Collected below are the electron affinity and minimum direct gap of 9 films with (11-20) faces, obtained from HSE06 calculations carried out with VASP. Geometries were taken from an earlier relaxation with PBEsol.

```json
[
  {"crystal": "CdTe(11-20)", "crystal structure": "wurtzite", "film": "9.2 Å", "electron affinity (eV)": 3.41, "minimum direct gap (eV)": 2.48},
  {"crystal": "Mg3P2(11-20)", "crystal structure": "P-3m1", "film": "12.4 Å", "electron affinity (eV)": 3.06, "minimum direct gap (eV)": 1.62},
  {"crystal": "NaS(11-20)", "crystal structure": "P6_3/mmc", "film": "8.9 Å", "electron affinity (eV)": 2.04, "minimum direct gap (eV)": 2.57},
  {"crystal": "SnPbTeS(11-20)", "crystal structure": "R3m", "film": "4.3 Å", "electron affinity (eV)": 3.24, "minimum direct gap (eV)": 1.88},
  {"crystal": "Al2GaSbAs2(11-20)", "crystal structure": "P3m1", "film": "6.2 Å", "electron affinity (eV)": 4.79, "minimum direct gap (eV)": 0.80},
  {"crystal": "B2SbAs(11-20)", "crystal structure": "R3m", "film": "3.5 Å", "electron affinity (eV)": 3.81, "minimum direct gap (eV)": 2.18},
  {"crystal": "MgZnO2(11-20)", "crystal structure": "P3m1", "film": "6.5 Å", "electron affinity (eV)": 3.06, "minimum direct gap (eV)": 3.89},
  {"crystal": "ZnS(11-20)", "crystal structure": "R3m", "film": "7.6 Å", "electron affinity (eV)": 2.96, "minimum direct gap (eV)": 3.92},
  {"crystal": "ScAlN2(11-20)", "crystal structure": "P3m1", "film": "8.3 Å", "electron affinity (eV)": 1.80, "minimum direct gap (eV)": 3.22}
]
```

Within this set, Al2GaSbAs2(11-20) shows the largest electron affinity and ScAlN2(11-20) the smallest. Crystals with a larger minimum direct gap tend to have a smaller electron affinity. The tendency is not without exceptions. Thus CdTe(11-20) has a larger minimum direct gap than Mg3P2(11-20) (2.48 eV against 1.62 eV), yet its electron affinity is larger: 3.41 eV compared with 3.06 eV.